The following table covers 14 crystals of space group R3m. The volumes per atom given there were calculated in the unnamed plane-wave code with PBE. The mean atomic mass in the table is not a result of the calculations. It follows directly from the formula.

```
crystal	mean atomic mass (u)	volume per atom (Å³)
Si5C3	22.1	12.96
Mg2GeN2	29.9	12.99
ZnS7	36.2	26.02
CoO	37.5	12.25
GaS2	44.6	18.60
InRuS3	62.4	20.95
Zr2B	64.4	18.38
SbSe5	86.1	47.99
Na3TlTe2	88.1	34.93
CdTeSe3	95.4	28.74
Ti2PtTe3	112.3	27.76
GeSb2Te4	118.1	32.29
BaTe	132.5	44.45
Bi2Te3	160.2	34.15
```

In the table, SbSe5 has the largest volume per atom and CoO the smallest volume per atom, with values of 47.99 Å³ and 12.25 Å³ respectively. The mean atomic mass and the volume per atom tend to rise together: crystals with a higher mean atomic mass mostly show a larger volume per atom. This does not hold for GeSb2Te4 and SbSe5. The mean atomic mass of GeSb2Te4 is higher, at 118.1 u against 86.1 u, but its volume per atom is smaller, at 32.29 Å³ against 47.99 Å³. A further exception concerns Zr2B and ZnS7: Zr2B has the higher mean atomic mass of the two (64.4 u against 36.2 u), yet its volume per atom is smaller than that of ZnS7 (18.38 Å³ against 26.02 Å³). Averaged over the 6 crystals that contain tellurium, the volume per atom is 33.72 Å³. For the remaining crystals it is 21.27 Å³.

Volumes obtained with PBE tend to be slightly larger than measured ones, which makes the densities slightly too low.